# How point defects in crystals that contain nitrogen compare in gap between filled and empty levels and maximum atomic spin moment

Here are 6 point defects in crystals that contain nitrogen, each with its gap between filled and empty levels and maximum atomic spin moment. The numbers come from calculations with PBEsol+D3(BJ), run in GPAW. The geometries used here were relaxed in advance with PBE.

\begin{tabular}{lrrrr}
\hline
crystal & crystal structure & defect & gap between filled and empty levels (eV) & max. spin moment of an atom (μB) \\
\hline
Ge5SnN8 & R-3m & 10\% Ga & 0.000 & 0.0 \\
LiH2N & Fddd & 12.5\% Si & 0.782 & 0.2 \\
GaAlN2 & R3m & Pb-doped, cell of 28 atoms & 0.000 & 0.1 \\
Si3N4 & P6\_3/m & S-doped, cell of 28 atoms & 0.389 & 0.1 \\
Al6C3N2 & R-3m & C vacancy (4-fold site), cell of 32 atoms & 0.041 & 0.0 \\
Si3Ge3N8 & Pm & Si vacancy (site 2 of 3), cell of 27 atoms & 0.000 & 0.3 \\
\hline
\end{tabular}

Sorting the crystals by gap between filled and empty levels does not sort them by maximum atomic spin moment in any recognisable way.